Calculations with HSE06@PBE in GPAW 26.7.0 gave the band gaps shown here for 19 crystals of three elements. Structures: relaxed with PBE prior to the calculations reported here. Unlike the other quantities, the mean atomic mass requires no calculation beyond the formula.

```
crystal    structure  mean atomic mass (u)  band gap (eV)
MgSnO2          P3m1                    44            1.0
AlBN2          P-4m2                    16            4.4
LiAg3O2         R-3m                    60            1.8
Si3Ge2Sn        Imm2                    58            0.8
BaCaH4        Pmn2_1                    30            3.5
ZnGeO3          C2/c                    37            4.0
B2TeS2        I4_1md                    43            2.7
Ba2SnS4         Ama2                    75            3.4
Hf3GeO8         Amm2                    61            4.1
LiAuTe          Fddd                   111            1.8
HfSi2N4        I-42d                    42            4.3
Al2AsP        P2_1/m                    40            0.9
Ga4InP5         Imm2                    55            2.0
CaRh2O4       spinel                    44            2.9
Cs3Tl2Cl5     P4/mmm                    98            4.6
Mg4ZnSe5        I4/m                    56            1.8
Y2TeS2        I4_1md                    74            2.8
NbAlO4        I4_1/a                    31            5.0
ZrHfS4            Pc                    66            2.1
```

The largest band gap in the table belongs to NbAlO4 (5.0 eV), the smallest band gap to Si3Ge2Sn (0.8 eV). Sorting the entries by band gap does not bring the mean atomic mass into any clear order.